# Crystals that contain antimony: Young's modulus and transverse speed of sound

The following table collects calculated Young's modulus and transverse speed of sound for 6 crystals that contain antimony. We obtain them with r2SCAN+SOC in the unnamed plane-wave code.

| crystal | structure | Young's modulus (GPa) | transverse speed of sound (km/s) |
|---|---|---|---|
| VRuSb | half-Heusler | 146.4 | 2.53 |
| AlIn2Sb3 | P-3m1 | 48.2 | 1.66 |
| NbRuSb | half-Heusler | 193.1 | 2.85 |
| TaRuSb | half-Heusler | 205.0 | 2.60 |
| Ga3In2Sb5 | C2 | 71.2 | 2.26 |
| GaInSbAs | R3m | 78.7 | 2.38 |

Of all entries, TaRuSb has the highest Young's modulus, at 205.0 GPa, and AlIn2Sb3 the lowest Young's modulus, at 48.2 GPa. When we move to crystals whose Young's modulus is higher, the transverse speed of sound mostly becomes higher too. The tendency does not hold for TaRuSb and NbRuSb. Although TaRuSb has a higher Young's modulus (205.0 GPa against 193.1 GPa), its transverse speed of sound is lower than that of NbRuSb (2.60 km/s against 2.85 km/s). If we average over the 3 crystals that contain indium, we obtain a Young's modulus of 66.0 GPa. The remaining crystals give 181.5 GPa. Each step down the group raises the Young's modulus, as the series VRuSb 146.4 GPa, NbRuSb 193.1 GPa, TaRuSb 205.0 GPa shows.